Computed effective electron mass, mean nearest-neighbour distance and band gap of crystals that contain gallium

Below are the effective electron mass, mean nearest-neighbour distance and band gap of 10 crystals that contain gallium. All values come from PBEsol calculations run in SIESTA.

| crystal | structure | electron mass (mₑ) | mean nearest-neighbour distance (Å) | band gap (eV) |
|---|---|---|---|---|
| Al2Ga3Sb2As2P | Cm | 0.06 | 2.4765 | 0.52 |
| ScAl4GaN6 | P3m1 | 0.98 | 1.9198 | 2.71 |
| GaCuS2 | R-3m | 0.31 | 2.2162 | 0.52 |
| Al3Ga2Sb4As | Imm2 | 0.05 | 2.6182 | 0.47 |
| LiGaO2 | P4_12_12 | 0.40 | 1.8758 | 3.14 |
| GaInGeO4 | R3m | 0.24 | 2.0412 | 0.57 |
| Ga6As5P | P3m1 | 0.04 | 2.4423 | 0.55 |
| Sc3AlGa4P8 | Fmm2 | 0.72 | 2.4119 | 1.07 |
| AlGa2Ag3S6 | P31m | 0.33 | 2.4198 | 0.97 |
| Al2Ga3Sb3AsP | Cm | 0.06 | 2.4956 | 0.38 |

As a rule of thumb for this table, the larger the band gap, the smaller the mean nearest-neighbour distance, although the trend is not strict. One exception is Sc3AlGa4P8 compared with GaInGeO4: Sc3AlGa4P8 has the larger band gap of the two (1.07 eV against 0.57 eV), yet its mean nearest-neighbour distance is larger (2.4119 Å against 2.0412 Å). If we take only the 4 crystals that contain arsenic, the mean band gap is 0.48 eV. For the rest it is 1.50 eV. The band gap is largest for LiGaO2 (3.14 eV) and smallest for Al2Ga3Sb3AsP (0.38 eV).